# Computed formation energy and density of states near the Fermi level of selected crystals that contain nickel

Listed are 13 crystals that contain nickel with their formation energy and density of states near the Fermi level, as calculated by PBEsol in VASP 6.6.1.

| crystal | formation energy (eV/atom) | DOS within 0.2 eV of the Fermi level (states/eV per atom) |
|---|---|---|
| Ni2PdPtSiGe3 (Pm) | −0.4786 | 0.3 |
| Al5NiCu (R3m) | −0.1588 | 0.4 |
| ZnNiSb (half-Heusler) | −0.2488 | 0.4 |
| Al3GaNi4 (P4/mmm) | −0.6191 | 0.4 |
| InNiSn (P3m1) | −0.0364 | 0.4 |
| HfCoNi2Si4 (Pm) | −0.5375 | 0.5 |
| Ni3Sn2S2 (R-3m) | −0.4639 | 0.5 |
| Ni4CuAgBi2 (Pm) | 0.1614 | 0.7 |
| Fe2Ni2Pt3Ir (Pmmm) | −0.1262 | 0.9 |
| Fe5Co4Ni (Cmmm) | 0.0027 | 1.0 |
| NbNi (R-3m) | 0.1292 | 1.0 |
| Co4Ni3Cu (P-4m2) | 0.0371 | 1.1 |
| NiAg (WC type) | 0.2848 | 1.1 |

The formation energy is highest for NiAg, with 0.2848 eV/atom, and lowest for Al3GaNi4, with −0.6191 eV/atom. A general tendency is seen: as the density of states near the Fermi level becomes higher, the formation energy mostly becomes higher too. One departure from this is found for HfCoNi2Si4 compared with Al5NiCu. The density of states near the Fermi level is higher for HfCoNi2Si4 (0.5 states/eV per atom against 0.4 states/eV per atom), but the formation energy is lower (−0.5375 eV/atom against −0.1588 eV/atom). Calculations of this kind do not show whether all of these crystals can be made, and some of them exist only on paper.